Each of the 10 crystals of four elements in the table was calculated with LDA in CP2K, and the columns give the resulting density and Young's modulus.

```
crystal                density (g/cm³)  Young's modulus (GPa)
Al6SbAs4P (C222)                  3.72                  104.9
GeSn2Te3Se (Cm)                   6.35                   41.9
AlGaSbAs (I2_12_12_1)             4.87                   95.4
ZrTiCo2Bi2 (P-4m2)               10.34                  162.1
ZnInCuSe3 (Cm)                    5.78                   69.9
CdSnTeSe (P4mm)                   6.90                   49.4
Al2Ga2SbAs3 (Cmm2)                4.74                  101.8
Cd2HgTe2S (Imm2)                  6.49                   40.6
ZrTiCo2As2 (P-4m2)                7.63                  247.6
Sc2GaInS6 (Cm)                    3.81                   70.3
```

Of all entries, ZrTiCo2Bi2 has the highest density, 10.34 g/cm³, and Al6SbAs4P the lowest, 3.72 g/cm³. In this table, Young's modulus and density show no clear relation. A mean density of 4.44 g/cm³ holds for the 3 crystals that contain antimony, and a mean of 6.76 g/cm³ for all others.